Table entries give the maximum zone-centre phonon frequency without LO shift, mean nearest-neighbour distance, minimum optical phonon frequency and formation energy for 8 crystals that contain phosphorus. These values come from r2SCAN calculations carried out in VASP 6.6.1.

| crystal | max. phonon at Γ, no LO shift (cm⁻¹) | mean nearest-neighbour distance (Å) | min. optical phonon at Γ (cm⁻¹) | formation energy (eV/atom) |
|---|---|---|---|---|
| TaNbP2 (Imm2) | 400.15 | 2.53 | 159 | -1.06 |
| CaCd2P2 (P-3m1) | 256.51 | 2.70 | 77 | -0.71 |
| MoP (NiAs type) | 459.13 | 2.46 | 169 | -0.64 |
| GaP (P4_2/mnm) | 400.43 | 2.34 | 40 | -0.43 |
| GaP (R-3m) | 466.07 | 2.29 | 82 | -0.37 |
| Ru2P (antifluorite) | 357.69 | 2.39 | 203 | -0.36 |
| InSiP (R3m) | 467.83 | 2.42 | 51 | -0.18 |
| In2PN (P-4m2) | 438.40 | 2.30 | 89 | -0.09 |

The formation energy ranges from -1.06 eV/atom for TaNbP2 to -0.09 eV/atom for In2PN. Where the mean nearest-neighbour distance is larger, the formation energy is mostly lower. InSiP and GaP (P4_2/mnm) run against this tendency. InSiP has the larger mean nearest-neighbour distance (2.42 Å against 2.34 Å), yet its formation energy is higher (-0.18 eV/atom against -0.43 eV/atom).